Distance to the site's neighbours and change in volume per atom of point defects in crystals that contain zinc

The table lists the distance to the site's neighbours and change in volume per atom of 20 point defects in crystals that contain zinc, calculated with MACE-MPA-0 in MACE.

| crystal | crystal structure | defect | mean distance to neighbours (Å) | change in volume (%) |
|---|---|---|---|---|
| ZnIn2SnAs4 | I-42m | P-doped, cell of 32 atoms | 2.5463 | -0.752 |
| CaZn2P2 | P-3m1 | Te-doped, cell of 30 atoms | 2.7868 | 2.850 |
| MgZn6Te7 | R3m | Al-doped, cell of 42 atoms | 2.6811 | -0.190 |
| Zn3Al5 | P2/m | 16.7% Mg | 2.8892 | 2.429 |
| Zn4Cd2Te3Se3 | P3m1 | 16.7% Al | 2.4646 | -0.880 |
| Mg6ZnCdO8 | P2/m | 6.25% F | 2.2773 | 2.388 |
| MgZnO2 | P3m1 | Al-doped, cell of 36 atoms | 1.8124 | -0.398 |
| ZnCd3Te3Se | R3m | P-doped, cell of 32 atoms | 2.4494 | -1.737 |
| ZnSnP2 | I-42d | S-doped, cell of 32 atoms | 2.5579 | -0.085 |
| ZnGa2Te4 | I-4 | Si-doped, cell of 35 atoms | 2.5741 | -0.833 |
| MgZn3Cd2O6 | P3m1 | Ag-doped, cell of 36 atoms | 2.2823 | 1.734 |
| InGaZnO4 | R3m | Rh-doped, cell of 28 atoms | 2.0988 | -1.940 |
| ZnS | P6_3mc | 25% Al | 2.3739 | 0.709 |
| ZnAg2SiS4 | Pc | Sb-doped, cell of 32 atoms | 2.6101 | 2.133 |
| MgZn2O3 | P6_3mc | Ga-doped, cell of 36 atoms | 1.9052 | 0.434 |
| MgZnGe2O6 | R3 | B-doped, cell of 40 atoms | 2.1701 | -0.236 |
| Mg2ZnO3 | P-6m2 | 8.33% Cu | 2.1114 | 0.061 |
| Cu2ZnSnSe4 | I-4 | Mo-doped, cell of 32 atoms | 2.4526 | -1.248 |
| ZnSe | wurtzite | As-doped, +2% biaxial strain in the (0001) plane, cell of 36 atoms | 2.4155 | 0.190 |
| BaZnSO | Cmcm | 25% In | 2.1230 | 3.661 |

With 2.8892 Å, Zn3Al5 with 16.7% Mg has the largest distance to the site's neighbours in the table, while Al-doped MgZnO2 has the smallest, 1.8124 Å. No clear relation between the distance to the site's neighbours and the change in volume per atom can be seen in this table.